Crystals that contain tin, volume per atom and density from calculation

For 9 crystals that contain tin, volume per atom and density were computed at the PBEsol level using GPAW 26.7.0 and are summarized in the table. Unlike the other columns, the mean atomic mass follows from the chemical formula rather than from calculation.

<table>
<tr><th>crystal</th><th>structure</th><th>mean atomic mass (u)</th><th>volume per atom (Å³)</th><th>density (g/cm³)</th></tr>
<tr><td>NiCu2Sn</td><td>Heusler</td><td>76</td><td>13.374</td><td>9.45</td></tr>
<tr><td>Co3Au3Sn2</td><td>Amm2</td><td>126</td><td>16.330</td><td>12.78</td></tr>
<tr><td>SnC</td><td>Pmma</td><td>65</td><td>17.267</td><td>6.29</td></tr>
<tr><td>NiCuSn2</td><td>Pmma</td><td>90</td><td>17.433</td><td>8.56</td></tr>
<tr><td>CsSnF3</td><td>cubic perovskite</td><td>62</td><td>20.839</td><td>4.92</td></tr>
<tr><td>Ge6SnC</td><td>P3m1</td><td>71</td><td>21.113</td><td>5.57</td></tr>
<tr><td>RbLaSn2S6</td><td>P4/mmm</td><td>65</td><td>24.547</td><td>4.43</td></tr>
<tr><td>Cu2HgSnTe4</td><td>Fmm2</td><td>120</td><td>29.463</td><td>6.74</td></tr>
<tr><td>Rb2Sn2BrCl5</td><td>Cmmm</td><td>67</td><td>33.941</td><td>3.26</td></tr>
</table>

The largest volume per atom is found for Rb2Sn2BrCl5, the smallest volume per atom for NiCu2Sn. In most cases the volume per atom is smaller where the density is higher.

Cu2HgSnTe4 deviates from this trend: its density (6.74 g/cm³) exceeds that of CsSnF3 (4.92 g/cm³), yet its volume per atom (29.463 Å³) is larger than that of CsSnF3 (20.839 Å³). Cu2HgSnTe4 is the denser of the two even though its atoms occupy more volume. The reason is mass: its mean atomic mass is 120 u, compared with 62 u for CsSnF3, and density equals mean atomic mass divided by volume per atom.